For 11 crystals of space group R-3 that contain germanium, the table gives the volume per atom and band gap as obtained from r2SCAN calculations carried out with VASP.

```
crystal,volume per atom (Å³),band gap (eV)
Ge,20.8,0.0
Li2MoGeS6,17.8,0.0
Si3Ge,18.8,0.0
Zr3Hf3AlGe,20.5,0.0
CdGeO3,11.4,2.2
Li2MoGeO6,9.5,2.7
SiGe3O8,8.3,2.4
La2MgGeO6,11.7,4.9
CrGeO3,12.7,0.8
Li2MoGeSe6,20.6,0.0
ZnGeO3,9.9,3.1
```

There is a general tendency in the table for the volume per atom to be smaller when the band gap is larger. La2MgGeO6 and SiGe3O8 go against this trend. La2MgGeO6 has the larger band gap of the two (4.9 eV against 2.4 eV), yet its volume per atom, 11.7 Å³, is larger than that of SiGe3O8, 8.3 Å³. Only one element differs between the members of the series Li2MoGeO6 9.5 Å³, Li2MoGeS6 17.8 Å³, Li2MoGeSe6 20.6 Å³, moving down a group, and the volume per atom increases throughout. The volume per atom ranges from 8.3 Å³ for SiGe3O8 to 20.8 Å³ for Ge.